Table of formation energy and mean nearest-neighbour distance for crystals of space group P3m1

I have now computed formation energy and mean nearest-neighbour distance for 8 crystals of space group P3m1 with SevenNet-0+D3(BJ), running SevenNet, and the results are collected in the following table. Unlike the other columns, the mean atomic mass needs no calculation beyond the formula.

```
crystal    mean atomic mass (u)  formation energy (eV/atom)  mean nearest-neighbour distance (Å)
HfPtSnSe6                 107.3                     -0.7156                                 2.64
NaYSO                      40.0                     -1.9617                                 2.28
ScAlInN3                   38.1                     -1.0128                                 2.17
W4Te3Se5                  126.1                     -0.4388                                 2.60
Ga8Se5S3                   65.6                     -0.6245                                 2.42
Ga4Se3S                    68.5                     -0.6083                                 2.43
Bi5SbSe6                  136.7                     -0.3287                                 2.91
CdH2O2                     29.3                     -0.9424                                 1.23
```

Of the crystals in the table, Bi5SbSe6 has the highest formation energy (-0.3287 eV/atom) and NaYSO the lowest formation energy (-1.9617 eV/atom). On the whole, a higher mean atomic mass is mostly found in the crystals whose formation energy is higher. The trend does not hold for CdH2O2 and NaYSO. Although the formation energy of CdH2O2 is higher (-0.9424 eV/atom compared with -1.9617 eV/atom), its mean atomic mass of 29.3 u is lower than the 40.0 u of NaYSO. For the 5 entries that contain selenium, I get a mean formation energy of -0.5432 eV/atom. The other crystals give a mean of -1.3056 eV/atom.